## Density, elastic constant C12 and elastic constant C33 of crystals that contain antimony

We calculated the density, elastic constant C12 and elastic constant C33 of 12 crystals that contain antimony with PET-OMAD-S, using UPET 0.3.1. The results are given in the table. Calculations of this kind do not establish that all these crystals can be made. Some of them exist only on paper.

```
crystal     structure  density (g/cm³)  C12 (GPa)  C33 (GPa)
Na3Sb        P6_3/mmc             2.74       13.8       45.7
InSbSe3           R3m             6.47       64.3       66.4
In5Sb3As2         R3m             5.65       30.8       81.8
In2SbAs           R3m             5.64       28.5       85.9
Ga3In2Sb5         R3m             5.62       28.4       88.0
In4Sb2AsP         R3m             5.49       32.9       88.3
AlIn2SbAs2       P3m1             5.16       34.8      102.8
B3SbAs2N2        P3m1             5.40      175.6      122.2
Al3SbP2          P3m1             3.18       49.9      138.8
Al6Sb2P3N        P3m1             3.36       97.8      156.5
Mo6SbTe8          R-3             7.86       38.3      163.3
PdPtSnSb         P3m1            11.19      101.3      205.5
```

- The elastic constant C33 tends to be higher in crystals whose elastic constant C12 is higher.
- InSbSe3 and In4Sb2AsP go against this tendency. The elastic constant C12 of InSbSe3 is higher (64.3 GPa against 32.9 GPa), yet its elastic constant C33 is lower (66.4 GPa against 88.3 GPa).
- For the 6 crystals that contain indium, the mean elastic constant C33 is 85.5 GPa, against 138.7 GPa for the rest.
- The elastic constant C33 ranges from 45.7 GPa for Na3Sb to 205.5 GPa for PdPtSnSb.